# Table of density, bulk modulus and shear modulus for crystals of space group Pm

Here we list density, bulk modulus and shear modulus for 7 crystals of space group Pm. The calculations used PET-OMat-S and were run in UPET.

| crystal | density (g/cm³) | bulk modulus (GPa) | shear modulus (GPa) |
|---|---|---|---|
| K8ZnHgAs2P2 | 2.53 | 15 | 7.3 |
| Ga6Sb3As2P | 5.07 | 52 | 32.6 |
| Al4Ga2Sb3As3 | 4.32 | 54 | 32.0 |
| Si7Ge | 2.69 | 82 | 59.6 |
| CoPd3Pt4Si8 | 9.72 | 163 | 60.5 |
| NiPdPt4Si3 | 13.38 | 185 | 53.3 |
| TaCo4Ni3Si4 | 8.37 | 190 | 59.4 |

Sorting by bulk modulus roughly sorts by shear modulus too. Crystals with a higher bulk modulus mostly have a higher shear modulus. NiPdPt4Si3 is an exception. Its bulk modulus is higher than that of Si7Ge (185 GPa against 82 GPa). Yet its shear modulus is lower: 53.3 GPa against 59.6 GPa. TaCo4Ni3Si4 and CoPd3Pt4Si8 also break the trend. Bulk modulus: 190 GPa for TaCo4Ni3Si4, 163 GPa for CoPd3Pt4Si8. Shear modulus: 59.4 GPa for TaCo4Ni3Si4, 60.5 GPa for CoPd3Pt4Si8. So TaCo4Ni3Si4 has the higher bulk modulus but the lower shear modulus.